Crystals that contain iron, elastic constant C11, minimum optical phonon frequency, elastic constant C33 and volume per atom

The elastic constant C11, minimum optical phonon frequency, elastic constant C33 and volume per atom in this table come from PET-OMat-S calculations in UPET and cover 11 crystals that contain iron.

| crystal | structure | C11 (GPa) | min. optical phonon at Γ (cm⁻¹) | C33 (GPa) | volume per atom (Å³) |
|---|---|---|---|---|---|
| Fe2CoNi2 | I4mm | 172.9 | 157.95 | 267.64 | 11.16 |
| DyFeCo4 | P-6m2 | 201.9 | 77.41 | 249.34 | 13.86 |
| MnFe2Ni8Pd | P4mm | 214.4 | 105.23 | 211.76 | 11.51 |
| Ga2FeS4 | P-42m | 73.2 | 94.89 | 64.71 | 21.18 |
| Fe4Ni3 | R-3m | 240.4 | −31.59 | 335.17 | 11.33 |
| Fe2Pt2SnSb | R3m | 159.9 | 49.63 | 167.46 | 19.58 |
| Fe2NiO3 | I4/mmm | 210.7 | 131.62 | 190.51 | 10.23 |
| CrFeIr4Ge2 | R-3m | 245.1 | 42.18 | 191.50 | 14.42 |
| CeFeCoGe2 | I-4m2 | 191.6 | 103.66 | 168.91 | 16.51 |
| FeCoPt | P3m1 | 281.6 | 68.59 | 318.44 | 13.09 |
| MnFe2CoNi8 | P4mm | 238.8 | 111.80 | 251.97 | 11.09 |

The highest elastic constant C11 in the table belongs to FeCoPt (281.6 GPa), the lowest to Ga2FeS4 (73.2 GPa). I see a general tendency for a higher elastic constant C33 to go with a higher elastic constant C11. Fe2CoNi2 does not fit the trend. Compared with CrFeIr4Ge2, its elastic constant C33 is higher (267.64 GPa against 191.50 GPa), while its elastic constant C11 is lower (172.9 GPa against 245.1 GPa). If you see a negative frequency in this table, read it as imaginary. It tells us that the structure is not stable in the form I computed. Whether these crystals can all be made is outside what the calculations show, and a few of them exist only on paper.